The density of states near the Fermi level and work function shown in the table for 11 films that contain calcium are not measured but computed, using PBE as implemented in VASP 6.6.1. Before these calculations, the crystal structures had been relaxed with a different method, namely PBEsol.

| crystal | crystal structure | film | DOS within 0.2 eV of the Fermi level (states/eV per atom) | work function (eV) |
|---|---|---|---|---|
| Ca2MgCdSi2(11-20) | – | 9 Å, Cd at the surface | 0.599 | 3.98 |
| Ca5Ge2C3O5(100) | – | 9 Å, Ge at the surface | 0.476 | 3.99 |
| BaSr2Ca(010) | – | 13 Å, Ca at the surface | 1.216 | 2.51 |
| CaMnBi2(100) | P4/nmm | 9.0 Å | 0.649 | 3.56 |
| Ca2GaSn(010) | Amm2 | 9.1 Å | 0.456 | 2.99 |
| Ca3TlHg(100) | – | 8 Å, Tl at the surface | 0.987 | 3.09 |
| Ca5Si2C3O5(100) | – | 9 Å, Si at the surface | 0.550 | 4.08 |
| CaBi2(001) | Cmcm | 11.3 Å | 0.607 | 3.76 |
| CaMgSi(11-20) | – | 9 Å, Mg at the surface | 0.606 | 3.80 |
| CaLiAl4Si4(11-20) | – | 8 Å, Li at the surface | 0.422 | 4.83 |
| CaLaCd2(110) | Heusler | 8.1 Å | 1.014 | 3.20 |

A general trend links the two properties, in that a larger work function usually comes with a lower density of states near the Fermi level. A counterexample is provided by CaBi2(001), whose work function of 3.76 eV is larger than the 2.99 eV of Ca2GaSn(010), while its density of states near the Fermi level (0.607 states/eV per atom) is nevertheless higher than the 0.456 states/eV per atom of Ca2GaSn(010).